This table covers 7 crystals that contain tungsten. For each of them it gives the mean nearest-neighbour distance, minimum optical phonon frequency and density. The values come from SOGGA calculations run in VASP 6.6.1.

```
crystal  structure  mean nearest-neighbour distance (Å)  min. optical phonon at Γ (cm⁻¹)  density (g/cm³)
V3W          Fm-3m                                2.602                           210.48           10.307
Nb3W         Fm-3m                                2.794                           170.08           11.431
WMo3         Fm-3m                                2.712                           183.96           12.754
Ru2WMo      P4/mmm                                2.716                           127.41           13.940
Rh2WMo      P4/mmm                                2.714                           130.66           14.145
Ta3W         Fm-3m                                2.805                           151.71           17.754
Pt2WMo      P4/mmm                                2.700                            97.26           18.693
```

Where the minimum optical phonon frequency is higher, the density is mostly lower. Compare Ta3W with Ru2WMo. Ta3W has the higher minimum optical phonon frequency of the two, 151.71 cm⁻¹ against 127.41 cm⁻¹. Its density is still higher, 17.754 g/cm³ against 13.940 g/cm³. This pair is an exception.